## Degree of spin polarisation near the Fermi level, density and net spin moment per atom of crystals that contain silver

Calculations with PBE in GPAW 26.7.0 gave the degree of spin polarisation near the Fermi level, density and net spin moment per atom of 6 crystals that contain silver shown in the table.

| crystal | structure | degree of spin polarisation (%) | density (g/cm³) | net moment per atom (μB) |
|---|---|---|---|---|
| Ti2Al2Cu3Ag | Pm | 5 | 6.258 | 0.0 |
| NiAg2Pt | P3m1 | 60 | 12.509 | 0.2 |
| CoAg2Sn | Heusler | 63 | 9.203 | 0.4 |
| TiAg3 | Cu3Au type | 56 | 8.557 | 0.5 |
| FeAg3 | Fm-3m | 62 | 9.442 | 0.8 |
| MnAg2Si | Heusler | 26 | 7.603 | 1.0 |

The highest density in the table is that of NiAg2Pt (12.509 g/cm³), the lowest that of Ti2Al2Cu3Ag (6.258 g/cm³). Crystals with a higher density tend to have a higher degree of spin polarisation near the Fermi level. NiAg2Pt and CoAg2Sn do not follow this tendency. The density of NiAg2Pt is higher (12.509 g/cm³ vs. 9.203 g/cm³), yet its degree of spin polarisation near the Fermi level is lower than that of CoAg2Sn (60 % vs. 63 %).